Each of the 8 single layers below appears with its band gap and ionisation energy, computed with PW91 in PySCF. All calculations use structures relaxed beforehand with PBEsol.

| crystal | band gap (eV) | ionisation energy (eV) |
|---|---|---|
| HgBiSe2S | 0.71 | 5.3 |
| CuBrCl | 0.82 | 6.6 |
| BiSbTe2S | 0.85 | 5.2 |
| CuCl2 | 1.14 | 7.0 |
| WMoTe4 | 1.19 | 4.8 |
| HgPSe2S | 1.48 | 5.9 |
| WMoSe4 | 1.58 | 5.2 |
| SrIBr | 4.68 | 7.1 |

No clear connection between band gap and ionisation energy appears in these data. Among these crystals, the largest band gap belongs to SrIBr, at 4.68 eV, and the smallest to HgBiSe2S, at 0.71 eV.